**Computed outward shift of the neighbours, density of states near the Fermi level, defect formation energy and maximum shift of a host atom: point defects in crystals that contain carbon**

For 10 point defects in crystals that contain carbon, outward shift of the neighbours, density of states near the Fermi level, defect formation energy and maximum shift of a host atom were calculated with LDA in Quantum ESPRESSO 7.5 and are tabulated below.

\begin{tabular}{lrrrrrr}
\hline
crystal & crystal structure & defect & mean outward shift of neighbours (Å) & DOS within 0.4 eV of the Fermi level (states/eV per atom) & defect formation energy (eV) & max. shift of a host atom (Å) \\
\hline
Zr2AlC & P6\_3/mmc & Zr vacancy, cell of 31 atoms & 0.13 & 0.538 & 5.96 & 0.16 \\
TiAlMoC & P-6m2 & Ti vacancy, cell of 31 atoms & -0.02 & 0.513 & 4.63 & 0.10 \\
Ti4AlInC2 & P-6m2 & C vacancy, cell of 31 atoms & 0.06 & 0.474 & 3.35 & 0.07 \\
ZrHfC2 & Pmmn & C vacancy (next to 2 Hf and 4 Zr), cell of 31 atoms & 0.07 & 0.209 & 1.27 & 0.08 \\
Hf2CN & P-3m1 & C vacancy, cell of 35 atoms & 0.09 & 0.278 & 0.89 & 0.13 \\
Ti2CN & R-3m & C vacancy, cell of 27 atoms & 0.10 & 0.310 & 0.82 & 0.10 \\
VBC & P-6m2 & C vacancy, cell of 35 atoms & 0.00 & 0.588 & -0.56 & 0.18 \\
Si4Ge2SnC3 & R3m & C-on-Ge antisite (3-fold site), cell of 30 atoms & -0.34 & 0.119 & -0.90 & 0.34 \\
Si2GeC & R3m & Si vacancy (4-fold site), cell of 27 atoms & 0.15 & 0.156 & -2.07 & 0.43 \\
Ti4CN3 & Pmmm & N-on-C antisite, cell of 32 atoms & 0.01 & 0.378 & -2.40 & 0.02 \\
\hline
\end{tabular}

- The maximum shift of a host atom spans from 0.02 Å for the N-on-C antisite in Ti4CN3 to 0.43 Å for the Si vacancy in Si2GeC.
- Sorting by the maximum shift of a host atom gives no clear trend in the density of states near the Fermi level.
- The 4 crystals that contain titanium have a mean maximum shift of a host atom of 0.07 Å, the others one of 0.22 Å.

The energies given are for neutral defects and for exchange of atoms with the pure elements.